**Calculated formation energy, net spin moment per atom and volume per atom for crystals that contain caesium**

This table covers 14 crystals that contain caesium. It gives their formation energy, net spin moment per atom and volume per atom, calculated with PBE. The program was VASP.

```
crystal      structure  formation energy (eV/atom)  net moment per atom (μB)  volume per atom (Å³)
Cs6CdNiO2        P-6m2                       -0.37                      0.01                 44.59
Cs3CoF6          Fm-3m                       -2.41                      0.40                 21.93
CsCrS2            R-3m                       -0.84                      0.75                 23.31
CsYMn2O6         P-6m2                       -1.80                      0.59                 13.24
Cs2MoBr3Cl3        R3m                       -1.38                      0.22                 35.45
CsRbCoAs2         Cmcm                       -0.28                      0.21                 32.38
Cs2TiAsP          Immm                       -0.27                      0.16                 50.98
CsMn2P2         I4/mmm                       -0.51                      0.73                 21.56
Cs3CoGe4          Pmmn                       -0.06                      0.11                 36.35
Cs2VP2            Ibam                       -0.51                      0.20                 34.80
Cs2CdMoF6        Fm-3m                       -2.32                      0.20                 24.76
CsVAs2Te7           C2                       -0.17                      0.18                 42.86
Cs3FeF6          Fm-3m                       -2.58                      0.50                 22.26
Cs3Ga4Ni          Pmmn                        0.04                      0.00                 38.81
```

- Of all entries, Cs2TiAsP has the largest volume per atom: 50.98 Å³. At the other end is CsYMn2O6, with 13.24 Å³.
- In most cases a larger volume per atom goes with a smaller net spin moment per atom. This is a tendency, not a law.
- Not every pair fits. For Cs2TiAsP the volume per atom is 50.98 Å³ and the net spin moment per atom is 0.16 μB. For Cs3Ga4Ni they are 38.81 Å³ and 0.00 μB. The net spin moment per atom of Cs2TiAsP is larger, although its volume per atom is larger.
- Compare Cs3CoF6 and CsMn2P2. Volume per atom: 21.93 Å³ and 21.56 Å³. Net spin moment per atom: 0.40 μB and 0.73 μB. Similar volume per atom, different net spin moment per atom.